Below, 14 crystals that contain tungsten with their basal-plane product of resistivity and mean free path and electron mean free path at 300 K, each value calculated at the PBEsol level in the unnamed code.

| crystal | basal-plane product of resistivity and mean free path (×10⁻¹⁶ Ω m²) | electron mean free path at 300 K (nm) |
|---|---|---|
| WSi (WC type) | 20.72 | 13.8 |
| W2P3 (P-6m2) | 20.14 | 7.7 |
| TiWSi2Ge2 (P4mm) | 12.83 | 9.5 |
| TaWC (P3m1) | 11.61 | 10.7 |
| TaW2C3 (P-6m2) | 10.65 | 6.4 |
| TiWC2 (P-6m2) | 10.16 | 1.8 |
| WMoN (R3m) | 9.37 | 3.6 |
| TaWMo (P3m1) | 8.69 | 20.4 |
| Ta2WMo3 (P4/mmm) | 8.05 | 20.3 |
| TaWMoN3 (R3) | 7.70 | 3.0 |
| IrW (P4/mmm) | 7.33 | 12.8 |
| WMo2 (I4/mmm) | 6.79 | 13.3 |
| Nb2W (P-3m1) | 6.02 | 7.2 |
| Re2W3 (R-3m) | 5.48 | 4.8 |

Sorted by basal-plane product of resistivity and mean free path, the electron mean free path at 300 K values are scattered without a clear pattern. The longest electron mean free path at 300 K in the table belongs to TaWMo (20.4 nm), the shortest to TiWC2 (1.8 nm).